Table of density, mean nearest-neighbour distance, minimum optical phonon frequency and maximum zone-centre phonon frequency without LO shift for crystals that contain germanium

The table lists the density, mean nearest-neighbour distance, minimum optical phonon frequency and maximum zone-centre phonon frequency without LO shift of 16 crystals that contain germanium, calculated with AM05 in SIESTA.

| crystal | structure | density (g/cm³) | mean nearest-neighbour distance (Å) | min. optical phonon at Γ (cm⁻¹) | max. phonon at Γ, no LO shift (cm⁻¹) |
|---|---|---|---|---|---|
| Ge3SeS2 | P-3m1 | 4.89 | 2.7203 | -89.76 | 252 |
| TaGe2Pb | Pmm2 | 8.70 | 2.6553 | -81.24 | 261 |
| Cu2HgGeS4 | I-42m | 5.50 | 2.3215 | 46.35 | 368 |
| Si2Ge3Sn | I-4m2 | 4.55 | 2.4666 | 63.79 | 386 |
| SiGe7 | P-43m | 4.84 | 2.4469 | 68.05 | 381 |
| CdGeN2 | R-3m | 5.46 | 1.8834 | 77.39 | 869 |
| WGeO4 | Cmmm | 8.45 | 1.9327 | 89.74 | 672 |
| ZrGeO4 | Cmmm | 5.57 | 1.9607 | 110.72 | 767 |
| SrGeN2 | P4/nmm | 5.52 | 2.0542 | 111.16 | 731 |
| ZnGeN2 | R3m | 5.91 | 1.8835 | 115.64 | 761 |
| MgGeN2 | R3m | 4.23 | 1.8921 | 147.13 | 807 |
| MgGeN2 | P3m1 | 4.23 | 1.8918 | 154.09 | 803 |
| HfPtGe | half-Heusler | 12.99 | 2.6462 | 170.53 | 179 |
| GeO2 | Pbcn | 6.12 | 1.8920 | 178.43 | 772 |
| ZrPtGe | half-Heusler | 10.31 | 2.6582 | 182.95 | 218 |
| WGe | WC type | 13.64 | 2.5695 | 214.44 | 280 |

In most cases, a crystal with a larger mean nearest-neighbour distance has a lower maximum zone-centre phonon frequency without LO shift. One exception is MgGeN2 (R3m). It has a larger mean nearest-neighbour distance than ZnGeN2, 1.8921 Å against 1.8835 Å, but a higher maximum zone-centre phonon frequency without LO shift, 807 cm⁻¹ against 761 cm⁻¹. The maximum zone-centre phonon frequency without LO shift ranges from 179 cm⁻¹ for HfPtGe to 869 cm⁻¹ for CdGeN2.

Imaginary phonon frequencies are listed here as negative numbers. Where one occurs, the structure is not stable in the form considered.